Crystals of space group Pnma that contain sulfur compared by formation energy and band gap

Below are calculated values of formation energy and band gap for 12 crystals of space group Pnma that contain sulfur. The calculations used r2SCAN in GPAW 26.7.0. Mean atomic masses are taken from the formulas.

| crystal | formation energy (eV/atom) | mean atomic mass (u) | band gap (eV) |
|---|---|---|---|
| CuAsS | −0.255 | 57 | 0.00 |
| ZnSbS | −0.378 | 73 | 0.00 |
| ZnAsS | −0.404 | 57 | 0.00 |
| ZnBiS | −0.345 | 102 | 0.00 |
| TlSbS3 | −0.247 | 84 | 0.00 |
| NbTlS3 | −0.950 | 79 | 0.66 |
| CuAgS | −0.185 | 68 | 0.68 |
| TaTlS3 | −0.987 | 96 | 0.73 |
| BaZrS3 | −2.162 | 65 | 1.36 |
| LuScS3 | −2.175 | 63 | 1.97 |
| BiSI | −0.581 | 123 | 2.18 |
| Ba2CdS3 | −1.915 | 81 | 2.61 |

The mean band gap is 0.00 eV for the 3 crystals that contain zinc. It is 1.13 eV for the remaining ones. Sorting by band gap roughly sorts by formation energy in the opposite direction. The match is not exact. CuAgS has a larger band gap than ZnSbS, at 0.68 eV against 0.00 eV. Yet its formation energy is higher, at −0.185 eV/atom against −0.378 eV/atom. One more exception comes from BiSI and TaTlS3. Although the band gap of BiSI is larger at 2.18 eV, compared with 0.73 eV for TaTlS3, the formation energy of BiSI is higher at −0.581 eV/atom, compared with −0.987 eV/atom for TaTlS3.